## Crystals of space group P4/mmm and their density, volume per atom and formation energy

We calculate the density, volume per atom and formation energy of 10 crystals of space group P4/mmm with PBEsol in VASP, and the following table reports the results. The column of mean atomic masses follows from the formulas and owes nothing to the calculations.

| crystal | density (g/cm³) | volume per atom (Å³) | mean atomic mass (u) | formation energy (eV/atom) |
|---|---|---|---|---|
| ScTaSn2O6 | 7.064 | 13.15 | 55.9 | −2.324 |
| ReW2O9 | 7.069 | 13.66 | 58.2 | −2.011 |
| Sr2HgPdO4 | 6.409 | 17.69 | 68.3 | −1.576 |
| FePb2BiO6 | 9.455 | 13.61 | 77.5 | −1.068 |
| Al2Pt9Ge | 17.769 | 14.66 | 156.9 | −0.581 |
| Sc2GaCo | 5.506 | 16.48 | 54.6 | −0.518 |
| Al3Cu2Rh | 6.606 | 13.03 | 51.8 | −0.501 |
| LiInSe | 4.539 | 24.48 | 66.9 | −0.483 |
| Zn4Se3S | 6.199 | 17.76 | 66.3 | −0.431 |
| Y6ZnInC2 | 5.382 | 22.76 | 73.8 | −0.424 |

Among these crystals, Y6ZnInC2 has the highest formation energy, −0.424 eV/atom, and ScTaSn2O6 the lowest, −2.324 eV/atom. Crystals with a higher density mostly have a lower formation energy. Compare Al2Pt9Ge with ScTaSn2O6. The density of Al2Pt9Ge is higher (17.769 g/cm³ against 7.064 g/cm³), while its formation energy is higher (−0.581 eV/atom against −2.324 eV/atom). These calculations leave open whether each of the crystals can actually be made, and some are known only on paper.